The table lists the mean nearest-neighbour distance, bulk modulus, Debye temperature and longitudinal speed of sound of 17 crystals of two elements. All values were calculated with PET-OMAD-S in UPET.

```
crystal    structure  mean nearest-neighbour distance (Å)  bulk modulus (GPa)  elastic Debye temperature (K)  longitudinal speed of sound (km/s)
RbBi2    cubic Laves                                 3.56               30.35                          127.5                               2.456
LaY3      Cu3Au type                                 3.56               32.51                          174.5                               3.139
LiAl           Fd-3m                                 2.74               46.98                          558.2                               7.096
MgHg       CsCl type                                 2.97               52.36                          157.2                               2.803
AuSb4           C2/c                                 2.80               57.81                          146.7                               2.994
SrSi2         P4_132                                 2.66               58.17                          348.0                               5.335
Ge9Sn             Cm                                 2.47               59.46                          290.9                               4.431
ScIn3     Cu3Au type                                 3.14               62.93                          225.9                               3.657
InP          WC type                                 2.77               70.28                          242.4                               4.192
AlP        NiAs type                                 2.51              110.41                          478.8                               7.331
PdSb       NiAs type                                 2.74              112.00                          216.5                               4.003
VZn3      Cu3Au type                                 2.66              132.08                          417.1                               5.379
V2In          I4/mmm                                 2.61              136.72                          397.6                               5.447
ZrP        rock salt                                 2.62              138.55                          411.6                               6.197
TiMo       CsCl type                                 2.71              160.94                          204.6                               4.856
GeO2        I4_1/amd                                 1.87              176.18                          606.7                               7.297
Nb3C2         P4/mbm                                 2.29              264.62                          570.7                               7.176
```

Nb3C2 has the highest bulk modulus of the table, 264.62 GPa. RbBi2 has the lowest, 30.35 GPa. Crystals with a larger mean nearest-neighbour distance mostly have a lower bulk modulus. TiMo does not fit this pattern when set beside Ge9Sn. Its mean nearest-neighbour distance is larger, 2.71 Å against 2.47 Å. Its bulk modulus is higher, 160.94 GPa against 59.46 GPa.